We calculated volume per atom and density for 10 crystals that contain tin with PBEsol in VASP 6.6.1, and the results are collected in the table below. Mean atomic mass is listed for reference only. It comes from the formula, not from the calculations.

| crystal | structure | volume per atom (Å³) | mean atomic mass (u) | density (g/cm³) |
|---|---|---|---|---|
| SnH2 | rutile | 13.16 | 40 | 5.08 |
| SnO | NiAs type | 15.55 | 67 | 7.19 |
| SnO | Cmce | 16.99 | 67 | 6.58 |
| Ge2Sn | P6_3/mmc | 21.05 | 88 | 6.94 |
| Sn3Se | Fm-3m | 24.44 | 109 | 7.39 |
| Sn3Se | Cu3Au type | 25.26 | 109 | 7.15 |
| SrSnP | P4/nmm | 27.72 | 79 | 4.74 |
| SnPb3Se4 | Pm-3m | 27.92 | 132 | 7.85 |
| CdSnTe2 | R-3m | 29.01 | 122 | 6.96 |
| Cs8Sn3Pb5Br24 | P1 | 39.46 | 109 | 4.60 |

- In most cases a larger volume per atom goes along with a higher mean atomic mass.
- The trend breaks for SrSnP and Sn3Se (Fm-3m). With 27.72 Å³ against 24.44 Å³, the volume per atom of SrSnP is larger, while its mean atomic mass of 79 u is lower than the 109 u of Sn3Se (Fm-3m).
- The same kind of exception shows up for Cs8Sn3Pb5Br24 and SnPb3Se4. Although Cs8Sn3Pb5Br24 has the larger volume per atom of the two (39.46 Å³ vs. 27.92 Å³), its mean atomic mass of 109 u is lower than the 132 u of SnPb3Se4.